## Crystals that contain nitrogen: calculated minimum direct gap and effective electron mass

The minimum direct gap and effective electron mass of 6 crystals that contain nitrogen are listed below. They were computed with VASP, using SCAN. Before these calculations, the structures were relaxed with PBEsol. Unlike the other columns, the mean atomic mass comes from the formula alone.

| crystal | structure | mean atomic mass (u) | minimum direct gap (eV) | electron mass (mₑ) |
|---|---|---|---|---|
| ScAlGaN3 | P3m1 | 30.6 | 2.5 | 0.50 |
| Al3InN4 | Pm | 31.5 | 2.6 | 0.26 |
| Al3AsPN | Imm2 | 33.5 | 0.8 | 0.20 |
| ScGaN2 | R-3m | 35.7 | 1.7 | 0.39 |
| Y3Al2InN6 | P3m1 | 43.3 | 1.6 | 0.25 |
| Si2PbN4 | Cc | 45.6 | 1.4 | 0.25 |

The effective electron mass is largest for ScAlGaN3, with 0.50 mₑ. It is smallest for Al3AsPN, with 0.20 mₑ. Crystals with a larger minimum direct gap mostly have a larger effective electron mass as well. There are exceptions. Al3InN4 does not fit the pattern when set beside ScAlGaN3. Its minimum direct gap is larger (2.6 eV against 2.5 eV). Its effective electron mass is smaller (0.26 mₑ against 0.50 mₑ).